## Crystals of space group I-4m2, calculated transverse speed of sound, elastic constant C12 and elastic constant C44

The transverse speed of sound, elastic constant C12 and elastic constant C44 given here for 10 crystals of space group I-4m2 come from PET-OMat-S calculations in UPET.

```
crystal,transverse speed of sound (km/s),C12 (GPa),C44 (GPa)
Hg5SeS4,1.512,24.6,24.9
Zn2HgTe3,1.722,17.4,26.1
CdCo4O5,2.228,76.7,43.7
Al2AgAsSe2,2.308,24.3,27.9
GdCoAgB2,2.723,135.1,75.7
TbCoAgB2,2.885,129.7,82.9
ZrSi2C3,3.830,43.1,30.8
Li2NiCuO4,4.005,92.2,76.9
CoNiB2,4.026,217.0,130.0
GaB2PN2,5.956,36.5,173.2
```

The elastic constant C12 is highest for CoNiB2 and lowest for Zn2HgTe3, at 217.0 GPa and 17.4 GPa. Elastic constant C12 and elastic constant C44 tend to rise together: a higher elastic constant C12 mostly means a higher elastic constant C44. GdCoAgB2 is an exception: its elastic constant C12 is higher than that of GaB2PN2 (135.1 GPa against 36.5 GPa), yet its elastic constant C44 is lower (75.7 GPa against 173.2 GPa). Crystals that contain cobalt (4 in the table) average 139.6 GPa in elastic constant C12, the remaining ones 39.7 GPa.